Ruthenium vacancies in crystals that contain ruthenium: outward shift of the neighbours and maximum shift of a host atom

The table below gives the outward shift of the neighbours and maximum shift of a host atom of 10 ruthenium vacancies in crystals that contain ruthenium, calculated with MACE-MPA-0 in MACE 0.3.16.

| crystal | crystal structure | defect | mean outward shift of neighbours (Å) | max. shift of a host atom (Å) |
|---|---|---|---|---|
| AlRu | CsCl type | Ru vacancy, cell of 31 atoms | 0.01 | 0.021 |
| Ru | hcp | Ru vacancy, cell of 35 atoms | 0.00 | 0.027 |
| Ga2RhRu | Heusler | Ru vacancy, cell of 31 atoms | −0.03 | 0.028 |
| RuB2 | Pmmn | Ru vacancy, cell of 23 atoms | −0.02 | 0.054 |
| PtRu2 | R32 | Ru vacancy (next to 4 Pt and 8 Ru), cell of 23 atoms | −0.01 | 0.063 |
| PtRu3 | Imm2 | Ru vacancy (next to 3 Pt and 9 Ru), cell of 35 atoms | −0.01 | 0.070 |
| Al2Ru | I4/mmm | Ru vacancy, −0.5% biaxial strain in the (001) plane, cell of 26 atoms | −0.03 | 0.076 |
| TiTaRu2 | Heusler | Ru vacancy, cell of 31 atoms | −0.11 | 0.136 |
| Al3NiRu | I4mm | Ru vacancy, cell of 24 atoms | −0.04 | 0.165 |
| Ru4Si3Ge | R3 | Ru vacancy (next to 1 Ge, 6 Ru and 6 Si), cell of 31 atoms | −0.05 | 0.171 |

Among these crystals, the Ru vacancy in AlRu has the largest outward shift of the neighbours (0.01 Å) and the Ru vacancy in TiTaRu2 the smallest (−0.11 Å). Crystals with a larger maximum shift of a host atom tend to have a smaller outward shift of the neighbours. Compare the Ru vacancy in PtRu3 with the Ru vacancy in Ga2RhRu: the maximum shift of a host atom is 0.070 Å for the Ru vacancy in PtRu3 and 0.028 Å for the Ru vacancy in Ga2RhRu, so the Ru vacancy in PtRu3 has the larger maximum shift of a host atom. Its outward shift of the neighbours, however, is larger, −0.01 Å against −0.03 Å.